### Table of ionisation energy, minimum direct gap, electron affinity and surface energy for films with (010) faces

All 18 films with (010) faces in the table were run through VASP with PBEsol to obtain their ionisation energy, minimum direct gap, electron affinity and surface energy.

| crystal | crystal structure | film | ionisation energy (eV) | minimum direct gap (eV) | electron affinity (eV) | surface energy (J/m²) |
|---|---|---|---|---|---|---|
| ZrTiO4(010) | Pc | 5.0 Å | 7.698 | 3.27 | 4.43 | 0.827 |
| Zn2CdHgS4(010) | Cm | 3.9 Å | 6.164 | 2.41 | 3.75 | 0.279 |
| MgZn2CdO4(010) | Cm | 6.6 Å | 5.887 | 1.44 | 4.45 | 0.994 |
| MgZn3O4(010) | Cm | 4.9 Å | 5.834 | 1.87 | 3.96 | 1.187 |
| ZnCdSe2(010) | Cm | 8.3 Å | 5.795 | 1.73 | 4.06 | 0.303 |
| MgZnO2(010) | Cm | 6.5 Å | 5.707 | 2.10 | 3.60 | 1.255 |
| MgCd3O4(010) | Amm2 | 12.9 Å | 5.562 | 0.55 | 5.01 | 0.784 |
| MgCd2Te3(010) | Imm2 | 13.7 Å | 5.545 | 1.59 | 3.96 | 0.272 |
| Al2GaIn2P5(010) | Cm | 6.0 Å | 5.477 | 0.79 | 4.95 | 0.873 |
| Li2LuBiS4(010) | C2/m | 7.7 Å | 5.436 | 2.38 | 3.07 | 0.659 |
| AlGa4As4P(010) | Cm | 4.0 Å | 5.380 | 1.78 | 3.76 | 0.606 |
| AlInAsP(010) | Cc | 12.2 Å | 5.313 | 1.51 | 4.16 | 0.735 |
| Ga3InSbAs3(010) | Cm | 6.3 Å | 4.927 | 0.47 | 4.77 | 0.596 |
| Ge2SeS(010) | Cm | 5.8 Å | 4.735 | 0.75 | 4.21 | 0.427 |
| ScAlInN3(010) | Imm2 | 6.7 Å | 4.412 | 1.51 | 2.90 | 1.016 |
| YSc2InN4(010) | C2/m | 6.6 Å | 3.964 | 1.06 | 2.90 | 2.169 |
| ScAlN2(010) | C2/m | 4.5 Å | 3.845 | 0.48 | 3.46 | 3.161 |
| SrCaSn(010) | Pnma | 10.3 Å | 3.032 | 0.25 | 2.78 | 0.745 |

There is a general tendency for a larger minimum direct gap to come with a higher ionisation energy. An exception is Li2LuBiS4(010) against MgZn2CdO4(010). Its minimum direct gap is larger (2.38 eV against 1.44 eV), yet its ionisation energy is lower (5.436 eV against 5.887 eV). Of all entries, ZrTiO4(010) comes out with the largest minimum direct gap (3.27 eV) and SrCaSn(010) with the smallest minimum direct gap (0.25 eV).